## Crystals of two elements: Fermi velocity and density of states near the Fermi level

This covers 12 crystals of two elements. For each one the table gives Fermi velocity and density of states near the Fermi level, calculated with LDA (VWN) in FLEUR. All crystal structures come from an earlier relaxation with r2SCAN.

```
crystal,mean Fermi velocity (×10⁵ m/s),DOS within 0.2 eV of the Fermi level (states/eV per atom)
TaGe (zinc blende),3.684,0.9
AlNi (R-3m),6.329,0.4
NbS (rock salt),6.995,0.9
AlP (rock salt),6.554,0.3
ZrS (P4/nmm),4.989,0.7
Al2Pt (antifluorite),9.887,0.4
ZrTl (P4/nmm),3.030,1.2
YHg (CsCl type),3.135,1.2
PtRu (WC type),3.597,1.4
NiSi (Pmmn),5.900,0.3
IrRu3 (Pmm2),5.821,0.8
VCl (rock salt),2.505,1.7
```

The Fermi velocity ranges from 2.505 ×10⁵ m/s for VCl to 9.887 ×10⁵ m/s for Al2Pt. There is a rough inverse trend. A higher Fermi velocity mostly comes with a lower density of states near the Fermi level. The trend breaks for NbS and NiSi. Their Fermi velocities are 6.995 ×10⁵ m/s and 5.900 ×10⁵ m/s, their densities of states near the Fermi level 0.9 states/eV per atom and 0.3 states/eV per atom. So NbS has the higher Fermi velocity but a higher density of states near the Fermi level. Al2Pt does not follow the tendency either, compared with AlP. Its Fermi velocity is higher, at 9.887 ×10⁵ m/s against 6.554 ×10⁵ m/s. Its density of states near the Fermi level is higher, though, at 0.4 states/eV per atom against 0.3 states/eV per atom. Group the crystals by whether they contain aluminium. The 3 that do have a mean Fermi velocity of 7.590 ×10⁵ m/s. The others come to 4.406 ×10⁵ m/s.